Effective hole mass and band gap of crystals that contain aluminium

Using PW91 in VASP 6.6.1, effective hole mass and band gap were calculated for 13 crystals that contain aluminium, and the table gives the results. The crystal structures were relaxed beforehand with another method, PBEsol. The mean atomic mass is not a result of the calculations but follows directly from the formula.

| crystal | structure | mean atomic mass (u) | hole mass (mₑ) | band gap (eV) |
|---|---|---|---|---|
| ScAlO3 | R3c | 24.0 | 1.10 | 4.766 |
| AlTlF4 | I4/mcm | 51.2 | 1.34 | 4.230 |
| Zn2AlCuS4 | I-42m | 43.7 | 0.59 | 1.799 |
| YAlAsN | P3m1 | 51.2 | 0.31 | 1.714 |
| GaAlAs2 | Cm | 61.6 | 0.16 | 1.130 |
| Al2CS | R3m | 24.5 | 0.49 | 0.875 |
| ScAlAsN | P3m1 | 40.2 | 0.31 | 0.855 |
| Al3SbAs2 | P3m1 | 58.8 | 0.23 | 0.753 |
| ScAlIn4N6 | P3m1 | 51.3 | 0.36 | 0.746 |
| Al2B2Sb2AsP | R3m | 53.1 | 0.25 | 0.662 |
| Al3In4As7 | C2 | 76.0 | 0.12 | 0.594 |
| Al2GaIn4As7 | C2 | 79.1 | 0.08 | 0.388 |
| Al2GaInSbAs5 | Cm | 73.5 | 0.44 | 0.308 |

The effective hole mass and the mean atomic mass tend to move in opposite directions: a crystal whose effective hole mass is larger usually has a lower mean atomic mass. AlTlF4 runs against this: its effective hole mass is larger than that of Al2CS (1.34 mₑ against 0.49 mₑ), yet its mean atomic mass, 51.2 u, is higher than the 24.5 u of Al2CS.